## Calculated work function and surface energy of films that contain aluminium

This table shows the work function and surface energy of 12 films that contain aluminium. None of the values is measured: all were calculated in the unnamed plane-wave code with PBE.

| crystal | crystal structure | film | work function (eV) | surface energy (J/m²) |
|---|---|---|---|---|
| Mn2AlSb(100) | P2_1 | 14.8 Å | 4.28 | 0.85 |
| Al4NiCu2(11-20) | R3m | 5.5 Å | 4.29 | 1.17 |
| La2AlGa3Ni2(100) | Cmmm | 4.2 Å | 3.42 | 1.18 |
| AlCuAg(100) | I4mm | 7.9 Å | 4.10 | 1.23 |
| Al6CuPt2(100) | I4/mmm | 4.2 Å | 4.40 | 1.32 |
| AlCu3(110) | Fm-3m | 4.1 Å | 4.66 | 1.33 |
| Al4Ni3(001) | C2/m | 13.7 Å | 4.40 | 1.39 |
| Al2CoCu(110) | P4/mmm | 6.1 Å | 4.69 | 1.56 |
| Zr2Al(101) | I4/mcm | 12.7 Å | 3.64 | 1.64 |
| AlNiCu(010) | Cm | 8.2 Å | 4.26 | 1.67 |
| TiAl2(100) | Cmmm | 9.8 Å | 4.19 | 1.74 |
| Al2CoNi(110) | P4/mmm | 4.1 Å | 4.76 | 1.88 |

Knowing the work function of a crystal here tells us little about its surface energy. Among the crystals in the table, Al2CoNi(110) has the highest surface energy (1.88 J/m²), and Mn2AlSb(100) has the lowest surface energy (0.85 J/m²). A similar work function does not mean a similar surface energy. Mn2AlSb(100) (4.28 eV) and AlNiCu(010) (4.26 eV) show this, with surface energies of 0.85 J/m² and 1.67 J/m².